Computed lattice parameter a and estimated Vickers hardness across crystals of space group P3m1

Each of the 9 crystals of space group P3m1 in the table was calculated with PET-OMat-S+D3(BJ) in UPET, and the rows give the resulting lattice parameter a and estimated Vickers hardness. Whether each of these crystals can actually be made is not something these calculations answer. Some of them exist only on paper.

| crystal | a (Å) | estimated Vickers hardness (GPa) |
|---|---|---|
| GaInAs2 | 4.162 | 4.4 |
| Al2Ga4Sb3As3 | 4.174 | 4.9 |
| Si6GeSn5 | 4.191 | 5.2 |
| Al3SbAs2 | 4.119 | 5.2 |
| Al2GaIn3P6 | 4.003 | 5.6 |
| Al3Ga3As5P | 3.986 | 6.2 |
| Al2GaP2N | 3.591 | 7.7 |
| AlGa2In3N6 | 3.353 | 10.8 |
| GaInN2 | 3.372 | 11.6 |

Of all crystals in the table, Si6GeSn5 has the largest lattice parameter a, at 4.191 Å, and AlGa2In3N6 the smallest, at 3.353 Å. In most pairs of crystals, the one with the higher estimated Vickers hardness has the smaller lattice parameter a.

The tendency does not hold for Si6GeSn5 compared with GaInAs2. With 5.2 GPa its estimated Vickers hardness is higher than the 4.4 GPa of GaInAs2, while its lattice parameter a of 4.191 Å is larger than 4.162 Å. For the 3 crystals that contain nitrogen, the lattice parameter a averages 3.439 Å. The others average 4.106 Å.